# Calculated electron affinity, ionisation energy and minimum direct gap of films with (11-20) faces that contain germanium

Below are 6 films with (11-20) faces that contain germanium with their electron affinity, ionisation energy and minimum direct gap. I computed every value in VASP at the HSEsol level. All structures come from an earlier relaxation with PBE, and I used them as they were.

| crystal | crystal structure | film | electron affinity (eV) | ionisation energy (eV) | minimum direct gap (eV) |
|---|---|---|---|---|---|
| Si2Ge(11-20) | P3m1 | 3.9 Å, H-capped | 2.737 | 5.554 | 2.817 |
| SiGe(11-20) | P-3m1 | 7.9 Å, H-capped | 3.148 | 5.194 | 2.370 |
| Si5Ge(11-20) | P3m1 | 7.8 Å, H-capped | 3.342 | 5.137 | 1.795 |
| Ge2SnTeSe2(11-20) | P3m1 | 4.1 Å | 3.861 | 5.394 | 1.695 |
| GeSn2Te2Se(11-20) | P3m1 | 8.7 Å | 4.040 | 5.117 | 1.154 |
| GeTe(11-20) | R3m | 6.3 Å | 4.358 | 5.350 | 1.052 |

Ordering the rows by rising electron affinity orders them by falling minimum direct gap, with no exception. For the 3 crystals that contain tellurium, the electron affinity averages 4.086 eV, against 3.076 eV for the remaining ones.